The following table covers 8 films that contain lead. The ionisation energy, electron affinity and band gap given there were calculated in VASP 6.6.1 with HSEsol. The calculations used crystal structures that had previously been relaxed with PBEsol.

```
crystal             crystal structure                     film  ionisation energy (eV)  electron affinity (eV)  band gap (eV)
PbS(001)                    rock salt                   14.7 Å                     4.6                     3.5            1.2
Pb3SeS2(010)                     Immm                   12.0 Å                     4.8                     3.3            1.5
PbTe(001)                   rock salt                   16.1 Å                     4.9                     3.8            1.1
Sr3Pb2S5(001)                       –  15 Å, Pb at the surface                     5.0                     3.2            1.9
Pb5Te4Se(11-20)                  R-3m                    9.0 Å                     5.1                     3.8            1.3
Pb2TeS(010)                         –    8 Å, S at the surface                     5.2                     4.2            1.0
CdPbTeSe(11-20)                  P3m1                    9.2 Å                     5.2                     3.3            1.9
Ca6Pb4S5F10(11-20)                  –  10 Å, Pb at the surface                     5.5                     2.5            3.1
```

- The largest band gap belongs to Ca6Pb4S5F10(11-20) (3.1 eV), and the smallest band gap to Pb2TeS(010) (1.0 eV).
- Crystals with a larger electron affinity tend, on the whole, to have a smaller band gap.
- An exception can be seen in Pb5Te4Se(11-20), whose electron affinity (3.8 eV) is larger than that of PbS(001) (3.5 eV), while its band gap (1.3 eV) is larger than that of PbS(001) (1.2 eV).
- The 4 crystals that contain tellurium have a mean band gap of 1.3 eV, the others one of 1.9 eV.